Distance to the site's neighbours, change in volume per atom and gap between filled and empty levels for boron-doped crystals that contain phosphorus

Below are 6 boron-doped crystals that contain phosphorus with their distance to the site's neighbours, change in volume per atom and gap between filled and empty levels. All values come from PBEsol calculations run in the unnamed code.

```
crystal     crystal structure                     defect  mean distance to neighbours (Å)  change in volume (%)  gap between filled and empty levels (eV)
ZnAlPS                    R3m  B-doped, cell of 64 atoms                             2.02                −1.321                                      0.00
Al5Ga3AsP7                R3m  B-doped, cell of 48 atoms                             2.06                −2.025                                      1.19
ZnSiP2                  I-42d  B-doped, cell of 32 atoms                             2.01                −2.771                                      0.00
GaP                  wurtzite  B-doped, cell of 36 atoms                             2.05                −2.824                                      1.15
ZnSnP2                  I-42d  B-doped, cell of 40 atoms                             2.04                −3.987                                      0.00
InP               zinc blende  B-doped, cell of 32 atoms                             2.05                −4.574                                      0.63
```

Crystals that contain zinc (3 of them) average 0.00 eV in gap between filled and empty levels, compared with 0.99 eV for the remaining entries. Crystals with a larger gap between filled and empty levels mostly have a larger distance to the site's neighbours as well.